Here we give calculated density of states near the Fermi level and work function for 11 sheets that contain selenium. All values come from r2SCAN runs in the unnamed plane-wave code. Prior to these calculations, each structure was relaxed using PBE+D3(BJ).

| crystal | form | DOS within 0.2 eV of the Fermi level (states/eV per atom) | work function (eV) |
|---|---|---|---|
| Bi3Se4 | single layer | 0.35 | 4.567 |
| NbMoSe4 | 4 layers | 0.54 | 5.690 |
| ReMoSe4 | 3 layers | 0.40 | 4.355 |
| ZrSnSe4 | 4 layers | 0.19 | 6.080 |
| TiSe2 | single layer | 0.25 | 5.426 |
| TaSe2 | 5 layers | 0.77 | 5.547 |
| VSe2 | single layer | 0.43 | 5.006 |
| TaSnSe4 | single layer | 0.40 | 5.365 |
| NbSeS | 2 layers | 0.70 | 5.969 |
| ReWSe4 | single layer | 0.36 | 4.438 |
| ZrTeSe | single layer | 0.19 | 4.926 |

Comparing work function with density of states near the Fermi level across the table reveals no clear pattern.